**Worked example: formation energy and maximum zone-centre phonon frequency without LO shift of crystals that contain nickel**

We start with a table of 9 crystals that contain nickel. Its columns show the formation energy and maximum zone-centre phonon frequency without LO shift, each calculated with MACE at the MACE-MPA-0 level.

```
crystal      structure  formation energy (eV/atom)  max. phonon at Γ, no LO shift (cm⁻¹)
CoNi2IrSi4          Pm                       -0.56                                   395
Al2CoNi         Pmn2_1                       -0.47                                   362
Sc2Ni3Ru3C2      P-4m2                       -0.30                                   556
Al9NiAgIr         P4mm                       -0.21                                   338
FeCo2Ni4Pt        P4mm                       -0.05                                   237
Fe2Ni5Pd4Pt         Pm                       -0.04                                   229
Ni3Bi4            C2/m                        0.01                                   145
MnNi6Pd5        P4/mmm                        0.01                                   234
InNi2Sb        Heusler                        0.03                                   141
```

The formation energy and the maximum zone-centre phonon frequency without LO shift tend to move in opposite directions in this table, although not without exception. Compared with CoNi2IrSi4, Sc2Ni3Ru3C2 has the higher formation energy (-0.30 eV/atom against -0.56 eV/atom), yet its maximum zone-centre phonon frequency without LO shift of 556 cm⁻¹ is higher than the 395 cm⁻¹ of CoNi2IrSi4. Averaged over the 3 crystals that contain cobalt, the formation energy is -0.36 eV/atom, compared with -0.08 eV/atom for the remaining crystals. These results do not show whether each crystal can be made in practice, and some of them are known only on paper.